### Computed static permittivity and elastic constant C44 of crystals that contain rubidium

Here we look at 6 crystals that contain rubidium. For each one the table gives static permittivity and elastic constant C44, calculated with PBE using the unnamed plane-wave code.

| crystal | structure | static relative permittivity | C44 (GPa) |
|---|---|---|---|
| Cs2RbF3 | I4/mmm | 10.7 | 8.52 |
| Cs2Rb2BrCl3 | P4mm | 10.7 | 3.64 |
| Cs2RbCl3 | I4/mmm | 6.7 | 4.31 |
| Cs2RbBr3 | I4/mmm | 6.4 | 3.48 |
| RbGaF4 | I-4m2 | 6.3 | 4.63 |
| RbCl | rock salt | 5.7 | 5.25 |

For the elastic constant C44, the two ends of the range are Cs2RbF3 and Cs2RbBr3. Cs2RbF3 sits at the top with 8.52 GPa, and Cs2RbBr3 sits at the bottom with 3.48 GPa. We find no clear trend connecting static permittivity and elastic constant C44 for these crystals. In Cs2RbF3 8.52 GPa, Cs2RbCl3 4.31 GPa, Cs2RbBr3 3.48 GPa, a single element is swapped for the next member of its group. With each swap the elastic constant C44 goes down.